Calculated with r2SCAN in the unnamed plane-wave code, the volume per atom and density of 19 crystals that contain yttrium are collected in the table below. No calculation enters the mean atomic mass, which the formula alone fixes.

```
crystal,structure,mean atomic mass (u),volume per atom (Å³),density (g/cm³)
Sr3Y,P6_3/mmc,87.9,48.3,3.0
YRh2,cubic Laves,98.2,17.6,9.3
YAu,Cmcm,142.9,23.8,10.0
YGa3N4,P3m1,44.3,12.9,5.7
YSe2,Immm,82.3,25.8,5.3
Sr3Y,Cu3Au type,87.9,49.3,3.0
KYSe2,P4/mmm,71.5,27.4,4.3
LuYN2,P4/mmm,73.0,14.0,8.7
YIn3N4,P3m1,61.2,16.2,6.3
Y2Sn,P6_3/mmc,98.8,27.6,5.9
YSb,rock salt,105.3,29.9,5.8
YAl3N4,Imm2,28.2,11.6,4.0
Y2GeH2,P-3m1,50.5,17.7,4.7
YCuSe3,cubic perovskite,77.9,21.9,5.9
Y2CoS4,spinel,52.1,23.5,3.7
YAl7N8,Cm,24.4,11.3,3.6
YSb,zinc blende,105.3,41.7,4.2
YSi,rock salt,58.5,24.8,3.9
Y3Ge,Cu3Au type,84.8,25.7,5.5
```

Sr3Y (Cu3Au type) has the largest volume per atom, 49.3 Å³, while YAl7N8 has the smallest, 11.3 Å³. In most pairs, the crystal with the larger volume per atom also has the higher mean atomic mass. KYSe2 and YRh2 run against this tendency: KYSe2 has the larger volume per atom (27.4 Å³ against 17.6 Å³), yet its mean atomic mass is lower, 71.5 u against 98.2 u. Likewise, the volume per atom of Sr3Y (P6_3/mmc) is larger than that of YAu, 48.3 Å³ against 23.8 Å³, yet the mean atomic mass of Sr3Y (P6_3/mmc) is lower, 87.9 u against 142.9 u. With almost equal volumes per atom of 17.6 Å³ and 17.7 Å³, the crystals YRh2 and Y2GeH2 still differ in mean atomic mass, at 98.2 u and 50.5 u. The 5 crystals that contain nitrogen have a mean volume per atom of 13.2 Å³, the others one of 28.9 Å³.